# Sulfur-doped crystals: change in volume per atom and distance to the site's neighbours

Listed below are the change in volume per atom and distance to the site's neighbours of 8 sulfur-doped crystals, as calculated with PET-OMAD-S in UPET 0.3.1.

```
crystal    crystal structure                                                               defect  change in volume (%)  mean distance to neighbours (Å)
Ge3N4                  Fd-3m                                            S-doped, cell of 28 atoms                   4.4                            2.270
Hf5C2N3                 R-3m                                            S-doped, cell of 30 atoms                   3.1                            2.477
Hf2Ti2CN3             P4/mmm                                            S-doped, cell of 32 atoms                   2.9                            2.403
WMoN2                   P3m1                                            S-doped, cell of 32 atoms                   2.7                            2.340
GaAs                wurtzite  S-doped, −1.2% biaxial strain in the (0001) plane, cell of 72 atoms                  −0.1                            2.481
In2AsP                  P3m1                                            S-doped, cell of 36 atoms                  −0.3                            2.637
K4PCl                   R-3m                                            S-doped, cell of 24 atoms                  −0.8                            3.212
PdPtTe4                P-3m1                                            S-doped, cell of 24 atoms                  −1.2                            2.480
```

Across the table, a smaller change in volume per atom is mostly found in crystals whose distance to the site's neighbours is larger. For S-doped Hf5C2N3 and S-doped WMoN2 the tendency is reversed: distance to the site's neighbours 2.477 Å against 2.340 Å, change in volume per atom 3.1 % against 2.7 %, so S-doped Hf5C2N3 has the larger distance to the site's neighbours but the larger change in volume per atom.

In the comparison of S-doped In2AsP with S-doped PdPtTe4, the tendency breaks down as well. The distance to the site's neighbours is larger for S-doped In2AsP (2.637 Å) than for S-doped PdPtTe4 (2.480 Å), but the change in volume per atom of S-doped In2AsP, −0.3 %, is larger than the −1.2 % found for S-doped PdPtTe4. The largest change in volume per atom in the table belongs to S-doped Ge3N4, at 4.4 %, and the smallest to S-doped PdPtTe4, at −1.2 %.